**Crystals that contain aluminium compared by formation energy, mean nearest-neighbour distance and density**

The table below lists the formation energy, mean nearest-neighbour distance and density of 13 crystals that contain aluminium, calculated with PBEsol in GPAW. The mean atomic mass in the table is not a calculated result. It follows directly from the formula.

| crystal | structure | mean atomic mass (u) | formation energy (eV/atom) | mean nearest-neighbour distance (Å) | density (g/cm³) |
|---|---|---|---|---|---|
| Na3AlSeC | Ima2 | 31 | -0.149 | 2.429 | 2.6 |
| Al2GaInO6 | R3 | 33 | -2.375 | 1.939 | 5.6 |
| TiAl2PbO6 | I-42m | 41 | -2.414 | 1.973 | 6.7 |
| Al4Ni3Pt | Cmmm | 60 | -0.732 | 2.507 | 8.0 |
| Al8NiCuIr2 | C222 | 60 | -0.481 | 2.526 | 6.7 |
| AlCd2AgS4 | I-42m | 61 | -0.701 | 2.361 | 4.5 |
| Al3NiAg3 | Cm | 66 | -0.213 | 2.554 | 7.4 |
| Ti3Al2W3C4 | P-3m1 | 66 | -0.537 | 2.215 | 9.1 |
| LiLu4AlS8 | F-43m | 71 | -1.800 | 2.429 | 5.3 |
| AlCoAg2 | P3m1 | 75 | 0.041 | 2.571 | 8.6 |
| Al2CuAu | P2_1/m | 79 | -0.268 | 2.505 | 8.4 |
| AlMo3 | Fm-3m | 79 | 0.010 | 2.695 | 8.7 |
| AlGaIn2Sb4 | P-4m2 | 102 | -0.095 | 2.704 | 5.4 |

AlGaIn2Sb4 has the largest mean nearest-neighbour distance in the table, at 2.704 Å, and Al2GaInO6 the smallest, at 1.939 Å. The mean nearest-neighbour distance mostly rises along with the formation energy. Na3AlSeC does not fit this tendency. Its formation energy is higher than that of Al8NiCuIr2 (-0.149 eV/atom against -0.481 eV/atom), yet its mean nearest-neighbour distance is smaller (2.429 Å against 2.526 Å).